Table of effective hole mass and band gap for crystals of space group Cm

For 11 crystals of space group Cm, the table gives the effective hole mass and band gap as calculated with r2SCAN in GPAW 26.7.0. Structural relaxation was carried out beforehand with PBEsol. The mean atomic mass follows from the formula and is not a calculated result.

| crystal | hole mass (mₑ) | mean atomic mass (u) | band gap (eV) |
|---|---|---|---|
| Ge2Bi2Te5 | 0.15 | 133.5 | 0.33 |
| Ga6SbAs2P3 | 0.17 | 65.2 | 0.74 |
| Al2PN | 0.46 | 24.7 | 0.79 |
| Ga3In3AsP5 | 0.19 | 65.3 | 0.88 |
| TlGeI2Br | 0.17 | 122.1 | 0.93 |
| Li2HgSiTeSe3 | 0.89 | 75.9 | 1.35 |
| AlGaIn4P6 | 0.22 | 61.8 | 1.50 |
| GaInP2 | 0.21 | 61.6 | 1.57 |
| Al7Ga2As6P3 | 0.27 | 48.4 | 1.75 |
| Al4As3P | 0.35 | 45.5 | 2.09 |
| Li3AlGaInO6 | 1.22 | 27.4 | 4.05 |

In the table, the largest effective hole mass belongs to Li3AlGaInO6 (1.22 mₑ) and the smallest effective hole mass to Ge2Bi2Te5 (0.15 mₑ). Crystals with a higher mean atomic mass tend to have a smaller effective hole mass. One exception is Li2HgSiTeSe3, whose mean atomic mass (75.9 u) is higher than that of GaInP2 (61.6 u) while its effective hole mass (0.89 mₑ) is larger than that of GaInP2 (0.21 mₑ). Crystals that contain phosphorus (7 in the table) average 0.27 mₑ in effective hole mass, the others 0.61 mₑ.